## Table of band gap and electron affinity for films with (010) faces

Calculations with PBEsol, performed in Quantum ESPRESSO 7.5, provide the band gap and electron affinity of the 10 films with (010) faces shown below.

| crystal | crystal structure | film | band gap (eV) | electron affinity (eV) |
|---|---|---|---|---|
| SiGe(010) | Imm2 | 19.4 Å, H-capped | 0.270 | 3.999 |
| GaAlN2(010) | Cm | 4.7 Å | 1.667 | 3.872 |
| AlIn2SbAs2(010) | Imm2 | 8.6 Å | 0.669 | 4.038 |
| BaCSNCl(010) | P2_1/m | 9.1 Å | 3.954 | 1.762 |
| SrCl2(010) | Pnnm | 6.6 Å | 5.146 | 2.394 |
| AlGaIn4N6(010) | Cm | 15.3 Å | 0.663 | 4.618 |
| ZnCl2(010) | Pna2_1 | 11.7 Å | 3.595 | 3.949 |
| Sn2Pb3Te3Se2(010) | Imm2 | 6.3 Å | 0.669 | 3.333 |
| Al2GaIn3As3P3(010) | Cm | 18.4 Å | 0.998 | 4.193 |
| Mg2Be4P3N(010) | Cm | 7.0 Å | 1.403 | 3.465 |

There is a general tendency for the electron affinity to be smaller when the band gap is larger. The tendency does not hold for ZnCl2(010) and Sn2Pb3Te3Se2(010): ZnCl2(010) has the larger band gap of the two, 3.595 eV against 0.669 eV, but its electron affinity, 3.949 eV, is larger than that of Sn2Pb3Te3Se2(010), 3.333 eV. A similar band gap, 0.663 eV for AlGaIn4N6(010) and 0.669 eV for Sn2Pb3Te3Se2(010), does not imply a similar electron affinity here, since the values are 4.618 eV and 3.333 eV.